Results for crystals of space group P-6: lattice parameter c, formation energy and volume per atom

Below are 7 crystals of space group P-6 with their lattice parameter c, formation energy and volume per atom, each calculated with optB88-vdW using CP2K.

| crystal | c (Å) | formation energy (eV/atom) | volume per atom (Å³) |
|---|---|---|---|
| Ga2Pt6Ge | 3.7144 | −0.3447 | 16.006 |
| GaPt6SiGe | 3.6367 | −0.3882 | 15.635 |
| Pt6Si2Ge | 3.6516 | −0.4085 | 15.370 |
| Ta2RuN3 | 2.9644 | −0.6797 | 11.503 |
| Ta2VN3 | 2.8476 | −1.3707 | 10.793 |
| Ta2NbN3 | 2.9267 | −1.4494 | 11.569 |
| TiTa2N3 | 2.8819 | −1.5972 | 11.151 |

Of all the crystals listed, Ga2Pt6Ge has the largest lattice parameter c (3.7144 Å) and Ta2VN3 the smallest (2.8476 Å). As a rule, the volume per atom is larger where the lattice parameter c is larger, with some exceptions. One exception is Pt6Si2Ge, with a lattice parameter c of 3.6516 Å and a volume per atom of 15.370 Å³, compared with GaPt6SiGe, with a lattice parameter c of 3.6367 Å and a volume per atom of 15.635 Å³. Its lattice parameter c is larger, but its volume per atom is smaller. Crystals that contain germanium, 3 in this table, average 3.6676 Å in lattice parameter c, while the others average 2.9051 Å.